Calculations with HSE06 in VASP give the band gaps for the 11 crystals that contain tellurium in the table below. The crystal structures used here had been relaxed beforehand with PBEsol. The mean atomic mass column is read off the formula of each crystal and was not calculated.

```json
[
  {"crystal": "MgCdTeSe (I2_12_12_1)", "band gap (eV)": 2.176, "mean atomic mass (u)": 86},
  {"crystal": "NaMgCuTe2 (P-4m2)", "band gap (eV)": 2.147, "mean atomic mass (u)": 73},
  {"crystal": "Cd4TeSeS2 (P-4m2)", "band gap (eV)": 1.455, "mean atomic mass (u)": 90},
  {"crystal": "GaCuTeSe (Cc)", "band gap (eV)": 1.296, "mean atomic mass (u)": 85},
  {"crystal": "NaIn3P2Te2 (P-4m2)", "band gap (eV)": 1.256, "mean atomic mass (u)": 86},
  {"crystal": "Mg2HgTe2Se (P3m1)", "band gap (eV)": 1.123, "mean atomic mass (u)": 97},
  {"crystal": "LiInTe2 (P3m1)", "band gap (eV)": 0.696, "mean atomic mass (u)": 94},
  {"crystal": "Ca4Zr3HfTe12 (P-1)", "band gap (eV)": 0.503, "mean atomic mass (u)": 107},
  {"crystal": "SmBiTe (P4/nmm)", "band gap (eV)": 0.000, "mean atomic mass (u)": 162},
  {"crystal": "InTe (Pnnm)", "band gap (eV)": 0.000, "mean atomic mass (u)": 121},
  {"crystal": "ZnTe (rock salt)", "band gap (eV)": 0.000, "mean atomic mass (u)": 96}
]
```

- A similar mean atomic mass does not guarantee a similar band gap. MgCdTeSe has 86 u and GaCuTeSe has 85 u, but their band gaps are 2.176 eV and 1.296 eV.
- As a rule of thumb, a higher mean atomic mass goes with a smaller band gap in this table, with some exceptions.
- Ca4Zr3HfTe12 and ZnTe go against the tendency. Although the mean atomic mass of Ca4Zr3HfTe12 is higher (107 u versus 96 u), its band gap is larger than that of ZnTe (0.503 eV versus 0.000 eV).
- The mean band gap is 1.815 eV for the 3 crystals that contain magnesium and 0.651 eV for all the others.

These calculations say nothing about whether each crystal can be made. Several are known only on paper.